For 7 crystals that contain chlorine I computed the volume per atom, minimum direct gap and density with LAK in VASP 6.6.1. The table gives the results. The mean atomic mass is not a calculated result but follows from the formula.

| crystal | structure | volume per atom (Å³) | minimum direct gap (eV) | density (g/cm³) | mean atomic mass (u) |
|---|---|---|---|---|---|
| Cs2AgBiCl6 | Fm-3m | 32.3 | 3.43 | 4.1 | 80 |
| BaCl2 | P-62m | 30.2 | 5.12 | 3.8 | 69 |
| Cs2AgAsCl6 | Fm-3m | 29.2 | 2.77 | 3.8 | 66 |
| Cs2NaLaCl6 | Fm-3m | 32.7 | 5.56 | 3.3 | 64 |
| ZnCl2 | Pnnm | 21.4 | 4.17 | 3.5 | 45 |
| CaCl2 | Pnnm | 27.6 | 6.16 | 2.2 | 37 |
| NaLiCl2 | R-3m | 19.1 | 6.74 | 2.2 | 25 |

The mean density is 3.7 g/cm³ for the 3 crystals that contain caesium and 2.9 g/cm³ for the remaining ones. Most crystals with a higher density also have a higher mean atomic mass.

One exception is ZnCl2: its density is higher than that of Cs2NaLaCl6 (3.5 g/cm³ against 3.3 g/cm³), yet its mean atomic mass is lower (45 u against 64 u). I find Cs2NaLaCl6 less dense than ZnCl2, although its atoms are heavier. The explanation is the volume per atom, which is 32.7 Å³ for Cs2NaLaCl6 and 21.4 Å³ for ZnCl2.